We calculated the volume per atom and density of 10 crystals of space group R-3m with PBE, using VASP. The results are collected in the table. The column for mean atomic mass came from the formula alone, not from the calculations. PBE usually gives volumes slightly larger than measured, and so densities slightly too low.

| crystal | volume per atom (Å³) | mean atomic mass (u) | density (g/cm³) |
|---|---|---|---|
| BeC2 | 6.4 | 11 | 2.85 |
| Al3N4 | 9.3 | 20 | 3.50 |
| Ti2CuB2 | 11.2 | 36 | 5.38 |
| CaGeF2 | 17.2 | 38 | 3.63 |
| Cr2GeN2 | 10.8 | 41 | 6.30 |
| InCu3O3 | 12.9 | 50 | 6.49 |
| CdSb2O2 | 37.4 | 78 | 3.45 |
| GaInTe3 | 37.5 | 113 | 5.03 |
| Ta3Si2 | 17.5 | 120 | 11.35 |
| Au3Sb2 | 39.2 | 167 | 7.06 |

At the top of the range for volume per atom was Au3Sb2 with 39.2 Å³. At the bottom was BeC2 with 6.4 Å³. Crystals with a higher mean atomic mass mostly had a larger volume per atom as well, though not in every case. The trend did not hold for Cr2GeN2 and Ti2CuB2: Cr2GeN2 had the higher mean atomic mass (41 u, against 36 u for Ti2CuB2), but its volume per atom, 10.8 Å³, was smaller than that of Ti2CuB2, 11.2 Å³.